The outward shift of the neighbours, defect formation energy and maximum shift of a host atom of 17 titanium vacancies are listed below. They were computed with UPET 0.3.1, using PET-OMat-S.

| crystal | crystal structure | defect | mean outward shift of neighbours (Å) | defect formation energy (eV) | max. shift of a host atom (Å) |
|---|---|---|---|---|---|
| TiRh3 | Cu3Au type | Ti vacancy, cell of 31 atoms | -0.02 | 4.553 | 0.0 |
| Ti3Sn | Cu3Au type | Ti vacancy, cell of 31 atoms | -0.02 | 0.974 | 0.0 |
| Ti2O | CdI2 type | Ti vacancy, cell of 26 atoms | 0.07 | 2.220 | 0.1 |
| Ti5Al2C3 | R-3m | Ti vacancy (site 1 of 3), cell of 39 atoms | 0.08 | 7.136 | 0.1 |
| Ti3Al | P6_3/mmc | Ti vacancy, cell of 23 atoms | -0.01 | 1.632 | 0.1 |
| ZrTi3Si4 | Pm | Ti vacancy (site 3 of 3), cell of 31 atoms | -0.04 | 3.196 | 0.1 |
| TiN | NiAs type | Ti vacancy, cell of 35 atoms | 0.09 | 0.941 | 0.1 |
| TiH | rock salt | Ti vacancy, cell of 53 atoms | 0.11 | 0.519 | 0.1 |
| Ti8Si7Ge | Pmmm | Ti vacancy (site 2 of 4), cell of 31 atoms | -0.05 | 1.595 | 0.1 |
| ZrTi4N5 | C2/m | Ti vacancy (site 2 of 2), cell of 29 atoms | 0.09 | 3.128 | 0.1 |
| TiAl2 | Cmcm | Ti vacancy, cell of 35 atoms | -0.01 | 2.317 | 0.1 |
| ZrTiH2 | Pmmm | Ti vacancy, cell of 31 atoms | -0.02 | 2.050 | 0.1 |
| Ti2SiGe | Pmmm | Ti vacancy (site 2 of 2), −1.2% biaxial strain in the (100) plane, cell of 31 atoms | -0.07 | 1.671 | 0.2 |
| TiNi | P2_1/m | Ti vacancy, −1.5% biaxial strain in the (010) plane, cell of 23 atoms | -0.01 | 2.730 | 0.2 |
| Ti3NbCo8 | P-4m2 | Ti vacancy (next to 12 Co, 2 Nb and 2 Ti), cell of 23 atoms | -0.04 | 2.884 | 0.3 |
| TiNbO4 | Pmma | Ti vacancy, cell of 23 atoms | 0.20 | 3.808 | 0.5 |
| HfTiO4 | I-4m2 | Ti vacancy, cell of 29 atoms | 0.18 | 15.471 | 0.8 |

Knowing the outward shift of the neighbours of a crystal here says little about its maximum shift of a host atom. Among the crystals, 3 contain oxygen. Their mean outward shift of the neighbours is 0.15 Å, against 0.01 Å for the rest. The defect energies assume exchange of atoms with the pure elements. The defects are neutral.